Below are 8 point defects in crystals that contain germanium with their change in volume per atom, distance to the site's neighbours, maximum gap near the Fermi level and maximum atomic spin moment. All values were calculated in VASP 6.6.1 at the PBE level.

| crystal | crystal structure | defect | change in volume (%) | mean distance to neighbours (Å) | max. gap near the Fermi level (eV) | max. spin moment of an atom (μB) |
|---|---|---|---|---|---|---|
| HfGeO4 | I4_1/a | 25% Al | -0.2 | 1.813 | 4.07 | 0.1 |
| Si2GeO6 | C2 | 16.7% N | 2.3 | 1.777 | 2.89 | 0.6 |
| Si2GeN4 | I-42d | 12.5% In | 4.8 | 2.088 | 2.48 | 0.1 |
| ZnGeO3 | R-3 | 12.5% B | -0.7 | 2.148 | 1.87 | 0.2 |
| Si5GeN8 | Pm | 12.5% O | 2.1 | 1.944 | 1.55 | 0.3 |
| Rb2GeS3 | C2/m | 16.7% N | -5.5 | 1.815 | 1.30 | 0.6 |
| Mg2GeSnN4 | Pc | 6.25% C | 1.0 | 2.153 | 0.85 | 0.3 |
| Ti2Pt2SiGe | R3m | V-doped, −0.8% biaxial strain in the (0001) plane, cell of 24 atoms | -0.2 | 2.797 | 0.54 | 1.1 |

Of all entries, HfGeO4 with 25% Al shows the largest maximum gap near the Fermi level (4.07 eV) and V-doped Ti2Pt2SiGe the smallest (0.54 eV). Most crystals with a larger distance to the site's neighbours have a smaller maximum gap near the Fermi level, but the trend is not strict. Si2GeN4 with 12.5% In goes against this: its distance to the site's neighbours is larger than that of Rb2GeS3 with 16.7% N (2.088 Å against 1.815 Å), yet its maximum gap near the Fermi level of 2.48 eV is larger than the 1.30 eV of Rb2GeS3 with 16.7% N. The distance to the site's neighbours hardly differs between HfGeO4 with 25% Al (1.813 Å) and Rb2GeS3 with 16.7% N (1.815 Å), yet the maximum gap near the Fermi level does: 4.07 eV against 1.30 eV. The 3 crystals that contain oxygen have a mean maximum gap near the Fermi level of 2.94 eV, the others one of 1.34 eV.